**Data for crystals of space group I4/mmm: calculated band gaps**

Listed here are 8 crystals of space group I4/mmm with their band gaps. These are calculated values, obtained with PBE in GPAW with local orbitals, not measurements. Before these calculations, the structures had been relaxed with another method, r2SCAN. The mean atomic mass is not a result of the calculations. It follows directly from the chemical formula.

```
crystal	mean atomic mass (u)	band gap (eV)
CaC2	21	1.38
SrC2	37	1.71
Cd3Te2S	104	0.00
MgC2	16	1.80
Sn3Te2S	107	0.00
Pb3Te2S	151	0.42
ScAlTl2F8	53	4.32
Ge3Te2S	84	0.00
```

As a rule, crystals with a higher mean atomic mass have a smaller band gap, though the tendency is not strict. Pb3Te2S and Cd3Te2S show an exception. The mean atomic mass is higher for Pb3Te2S (151 u, against 104 u for Cd3Te2S), yet the band gap of Pb3Te2S is larger: 0.42 eV against 0.00 eV. The same departure from the tendency also appears for ScAlTl2F8 and CaC2: the mean atomic mass of ScAlTl2F8 is higher (53 u versus 21 u), but its band gap is larger, at 4.32 eV compared with 1.38 eV. The series MgC2 1.80 eV, CaC2 1.38 eV, SrC2 1.71 eV replaces one element by the next member of its group at each step. The band gap does not move the same way throughout. For the 4 crystals that contain sulfur, the mean band gap comes to 0.10 eV. The remaining crystals give a mean of 2.30 eV.